# Worked example: density, volume per atom and formation energy of crystals of space group C2/m

Using VASP 6.6.1 with PBEsol, density, volume per atom and formation energy were computed for 9 crystals of space group C2/m, and these values make up the table below. The mean atomic mass is not a calculated result: it follows directly from the formula.

| crystal | mean atomic mass (u) | density (g/cm³) | volume per atom (Å³) | formation energy (eV/atom) |
|---|---|---|---|---|
| Hf2Ti3NbN6 | 56 | 9.1 | 10.25 | −1.829 |
| Hf2SiN3 | 71 | 11.5 | 10.30 | −1.230 |
| HfTa3C2 | 124 | 14.6 | 14.08 | −0.645 |
| Na4NiPdAs4 | 56 | 4.3 | 21.27 | −0.386 |
| In2Pd3Bi2 | 138 | 10.7 | 21.51 | −0.362 |
| Al5Cu | 33 | 3.6 | 15.25 | −0.026 |
| TiTa2W | 148 | 14.8 | 16.70 | −0.007 |
| InPb | 161 | 9.6 | 27.90 | 0.004 |
| Na6ZnCd2 | 48 | 2.8 | 28.14 | 0.017 |

The volume per atom ranges from 10.25 Å³ for Hf2Ti3NbN6 up to 28.14 Å³ for Na6ZnCd2. If the rows are compared pairwise, the one with the higher formation energy usually also has the larger volume per atom. Al5Cu runs against this trend. Its formation energy is higher than that of Na4NiPdAs4 (−0.026 eV/atom against −0.386 eV/atom), yet its volume per atom is smaller (15.25 Å³ against 21.27 Å³). Averaged over the 3 crystals that contain hafnium, the volume per atom comes to 11.54 Å³, compared with 21.80 Å³ for the rest.